The following table collects band gaps for 8 crystals that contain oxygen. These are calculated values, obtained with LDA using FLEUR MaX-R8.1. These calculations start from structures that had been relaxed with PBEsol, not with the method used for the values themselves. We should keep in mind that the mean atomic mass is taken from the formula. It is not a calculated result.

| crystal | mean atomic mass (u) | band gap (eV) |
|---|---|---|
| LaAgSO (P4/nmm) | 73.71 | 1.26 |
| LaLuO3 (P3m1) | 72.38 | 3.97 |
| TiMnPb2O6 (Fm-3m) | 61.32 | 0.41 |
| CoPdO2 (R-3m) | 49.34 | 0.00 |
| ZrAl2PbO6 (P4/mmm) | 44.84 | 1.84 |
| TiSnO4 (Cmmm) | 38.43 | 1.63 |
| Fe3O4 (Fd-3m) | 33.08 | 0.00 |
| SiGeO4 (P-42_1m) | 27.45 | 2.93 |

If we compare the band gap with the mean atomic mass, no clear pattern appears in this set of crystals.